Here we have 20 crystals that contain gallium, and the table gives their mean nearest-neighbour distance and density as we calculate them with PBE in VASP 6.6.1. The mean atomic mass in the table doesn't come from the calculations. We get it straight from the formula. Volumes from PBE are usually slightly larger than the measured ones, so the densities end up slightly low. We cannot tell from calculations of this kind whether each crystal here can actually be made, and some are known only on paper.

```
crystal        structure  mean nearest-neighbour distance (Å)  density (g/cm³)  mean atomic mass (u)
GaBPN                R3m                               1.7801             4.33                 31.38
GaAlN2                Cm                               1.9184             4.63                 31.18
Al3Ga2InN6          P31m                               1.9375             4.91                 34.94
Ga3AsN2             P3m1                               2.0513             5.64                 52.02
GaAgO2               R3m                               2.0601             7.16                 52.40
YGa3N4             P-6m2                               2.0922             5.62                 44.26
Al2Ga3InP3N3        P31m                               2.0986             4.35                 42.74
GaB2Sb2As           P3m1                               2.2688             5.60                 68.30
Ga4BAs5              R3m                               2.3769             5.00                 66.43
Ga2InP3           Cmc2_1                               2.4118             4.26                 57.86
Ga3In3SbAsP4          Pm                               2.4886             4.74                 72.85
Ga3InAs4              Pm                               2.5091             5.14                 77.96
Al2GaInSb2As2         C2                               2.5791             4.66                 78.98
AlGaIn2SbAs3          Cm                               2.5824             4.96                 84.11
GaIn4As4P             Cm                               2.5935             5.12                 85.97
Ga2Ag             P4/mmm                               2.6328             7.25                 82.44
La2Ga4FeNi          Amm2                               2.6588             6.85                 83.91
AlGa2In3Sb6         P31m                               2.7443             5.17                103.45
Cs2GaCuI6          Fm-3m                               3.1176             4.96                116.05
GaSn3              Fm-3m                               3.2288             6.82                106.46
```

If we scan the mean nearest-neighbour distance column, GaSn3 comes out on top and GaBPN ends up at the bottom. The table shows a clear tendency. Crystals whose mean atomic mass is higher mostly have a mean nearest-neighbour distance that is larger too. Take Ga3AsN2 and Al2Ga3InP3N3. The mean atomic mass of Ga3AsN2 is higher, 52.02 u against 42.74 u, but its mean nearest-neighbour distance, 2.0513 Å, is smaller than that of Al2Ga3InP3N3, 2.0986 Å.